The table below lists maximum shift of a host atom and outward shift of the neighbours for 17 point defects in crystals that contain antimony, calculated with r2SCAN in the unnamed code.

| crystal | crystal structure | defect | max. shift of a host atom (Å) | mean outward shift of neighbours (Å) |
|---|---|---|---|---|
| Ga3In3SbAs5 | P3m1 | Ga vacancy (site 2 of 3), cell of 35 atoms | 2.163 | −0.511 |
| GaIn4Sb3As2 | Cm | In vacancy (site 4 of 4), cell of 29 atoms | 0.586 | −0.441 |
| SrZnSbF | P4/nmm | Sb vacancy, cell of 31 atoms | 0.323 | −0.323 |
| In2SbP | R3m | P vacancy, cell of 27 atoms | 1.207 | −0.294 |
| Al6InSb7 | R3m | Sb vacancy (site 1 of 7), cell of 41 atoms | 0.779 | −0.281 |
| Al3Ga2Sb3P2 | R3m | Ga vacancy (site 1 of 2), cell of 39 atoms | 0.297 | −0.211 |
| Al3Sb2P | Imm2 | P-on-Sb antisite, cell of 30 atoms | 0.221 | −0.208 |
| InSbSe3 | – | Se vacancy (next to 3 Sb), sheet, cell of 34 atoms | 0.253 | −0.168 |
| La2CdNiSb4 | P-4m2 | Ni-on-Sb antisite (site 2 of 3), cell of 32 atoms | 0.335 | −0.151 |
| Zr2Sb | I4/mmm | Zr vacancy (8-fold site), cell of 29 atoms | 0.246 | −0.122 |
| Mg3Sb2 | P-3m1 | Sb vacancy, cell of 44 atoms | 0.377 | −0.066 |
| Cu2Ag10Sn3Sb | Pm | Ag vacancy (site 6 of 10), cell of 31 atoms | 0.119 | −0.040 |
| Hf2AgSb3 | P-4m2 | Ag-on-Hf antisite, cell of 24 atoms | 0.232 | 0.030 |
| Ga4Sb2AsP | Pm | P-on-Ga antisite (site 1 of 4), cell of 32 atoms | 0.189 | 0.039 |
| Ti2InPt2Sb | I-42d | In-on-Ti antisite, cell of 24 atoms | 0.103 | 0.084 |
| PtSbAs | P2_13 | As-on-Pt antisite, cell of 48 atoms | 0.125 | 0.107 |
| ZrHfSbAs | P6_3mc | Sb-on-As antisite, cell of 32 atoms | 0.155 | 0.142 |

Sorting by outward shift of the neighbours roughly reverses the order by maximum shift of a host atom, with a larger outward shift of the neighbours usually meaning a smaller maximum shift of a host atom. The Sb vacancy in Mg3Sb2 goes against this: its outward shift of the neighbours is larger than that of the P-on-Sb antisite in Al3Sb2P (−0.066 Å against −0.208 Å), yet its maximum shift of a host atom is larger (0.377 Å against 0.221 Å).